**Minimum optical phonon frequency, Poisson's ratio, mean nearest-neighbour distance and longitudinal speed of sound for crystals that contain rubidium**

Here we look at 6 crystals that contain rubidium. Their minimum optical phonon frequency, Poisson's ratio, mean nearest-neighbour distance and longitudinal speed of sound were calculated with r2SCAN, using VASP, and are collected in the table.

```
crystal	structure	min. optical phonon at Γ (cm⁻¹)	Poisson's ratio	mean nearest-neighbour distance (Å)	longitudinal speed of sound (km/s)
Rb2O	antifluorite	107.97	0.33	2.93	3.24
Rb2Se	antifluorite	76.64	0.31	3.49	2.76
RbCdBr3	cubic perovskite	32.30	0.30	2.98	3.29
RbCaF3	cubic perovskite	65.71	0.27	2.41	5.28
RbMg4As2P	P4/mmm	42.75	0.25	2.76	4.29
RbBrO3	R3m	78.66	0.24	1.95	3.30
```

On the whole, a larger mean nearest-neighbour distance goes with a higher Poisson's ratio in this table. Check Rb2Se and Rb2O for yourself. Rb2Se has the larger mean nearest-neighbour distance (3.49 Å, against 2.93 Å for Rb2O), yet its Poisson's ratio (0.31) is lower than that of Rb2O (0.33). The Poisson's ratio ranges from 0.24 for RbBrO3 up to 0.33 for Rb2O.